Calculated values of volume per atom and density for crystals of space group P-6m2

The following table contains calculated volume per atom and density for 9 crystals of space group P-6m2. The calculations were done with PBE in VASP. The mean atomic mass in the table is not a result of the calculations but follows directly from the chemical formula.

```
crystal   mean atomic mass (u)  volume per atom (Å³)  density (g/cm³)
Ge2Sb2Se                 93.55                 28.77             5.40
TaPtGe4                 111.09                 26.66             6.92
Si3Sn2                   64.33                 21.87             4.88
Lu3F2                   112.58                 19.89             9.40
Be2CdSe                  52.35                 18.90             4.60
Ti3Al                    42.65                 17.14             4.13
Al3B2Sb                  37.39                 16.56             3.75
Zn5O                     57.15                 14.04             6.76
NaAl5O2                  23.74                 13.25             2.97
```

Ge2Sb2Se has the largest volume per atom in the table, at 28.77 Å³, while the smallest volume per atom, 13.25 Å³, belongs to NaAl5O2. In general, the volume per atom is larger where the mean atomic mass is higher, though not in every case.

For Lu3F2 and Ge2Sb2Se, the trend is reversed: Lu3F2 has the higher mean atomic mass of the two (112.58 u and 93.55 u), but the volume per atom of Lu3F2 (19.89 Å³) is smaller than that of Ge2Sb2Se (28.77 Å³). Likewise, Zn5O does not follow the trend when compared with Ti3Al. With a mean atomic mass of 57.15 u, Zn5O exceeds the 42.65 u of Ti3Al, while its volume per atom (14.04 Å³) is smaller than the 17.14 Å³ found for Ti3Al.

As is usual for PBE, the volumes are likely slightly too large and the densities correspondingly slightly too low.